**Crystals of the CsCl type: calculated degrees of spin polarisation near the Fermi level**

Listed below are 9 crystals of the CsCl type together with their degrees of spin polarisation near the Fermi level. These values were obtained from r2SCAN calculations in Quantum ESPRESSO. The geometries were taken from an earlier relaxation with PBEsol. The values of mean atomic mass were taken from the formulas and are not outputs of the calculations.

```
crystal  degree of spin polarisation (%)  mean atomic mass (u)
BeCo                                74.9                 33.97
AlFe                                76.4                 41.41
TiCu                                18.2                 55.71
MnNi                                42.8                 56.82
FeNi                                76.8                 57.27
MnZn                                44.8                 60.16
CoCu                                65.6                 61.24
FePd                                74.4                 81.13
CuRh                                68.0                 83.23
```

At 76.8 %, the degree of spin polarisation near the Fermi level of FeNi is the highest in this set. That of TiCu, at 18.2 %, is the lowest. Within this set of crystals, the degree of spin polarisation near the Fermi level shows no evident dependence on the mean atomic mass.

TiCu and MnNi have almost equal mean atomic masses, 55.71 u and 56.82 u. Their degrees of spin polarisation near the Fermi level, however, are clearly different: 18.2 % and 42.8 %. Averaged over the 3 crystals that contain iron, the degree of spin polarisation near the Fermi level is 75.9 %. For the others, the average is 52.4 %.